This table holds the calculated refractive index, volume per atom and maximum zone-centre phonon frequency without LO shift of 13 crystals that contain lead. The calculations were done in Quantum ESPRESSO 7.5 at the PBE level.

\begin{tabular}{lrrr}
\hline
crystal & long-wavelength refractive index & volume per atom (Å³) & max. phonon at Γ, no LO shift (cm⁻¹) \\
\hline
PbIBr (P4/nmm) & 2.541 & 38.094 & 109 \\
PbBrCl (P4/nmm) & 2.241 & 31.673 & 160 \\
Cs2PbCl6 (Fm-3m) & 1.726 & 35.372 & 248 \\
Sr3PbF8 (Pm-3m) & 1.572 & 17.041 & 339 \\
Cs2PbF6 (Fm-3m) & 1.458 & 23.936 & 466 \\
Ba2PbO4 (I4/mmm) & 2.275 & 18.350 & 513 \\
SiPbO3 (cubic perovskite) & 2.434 & 10.517 & 524 \\
MgCdPb2O4 (Pm) & 2.187 & 19.622 & 558 \\
PbSb2O6 (P-31m) & 2.123 & 15.329 & 608 \\
TaAlPb2O6 (P4/mmm) & 2.559 & 12.562 & 705 \\
PbTiO3 (P4mm) & 2.465 & 14.000 & 747 \\
CaTi2PbO6 (P4mm) & 2.332 & 13.354 & 856 \\
Si5PbC6 (P31m) & 2.912 & 11.566 & 866 \\
\hline
\end{tabular}

In most cases, the crystal with the larger volume per atom has the lower maximum zone-centre phonon frequency without LO shift. This does not hold for PbTiO3 and SiPbO3. The volume per atom of PbTiO3 is larger (14.000 Å³ against 10.517 Å³), but its maximum zone-centre phonon frequency without LO shift of 747 cm⁻¹ is higher than the 524 cm⁻¹ of SiPbO3. Densities from PBE are usually slightly too low, because the volumes it gives are slightly larger than measured.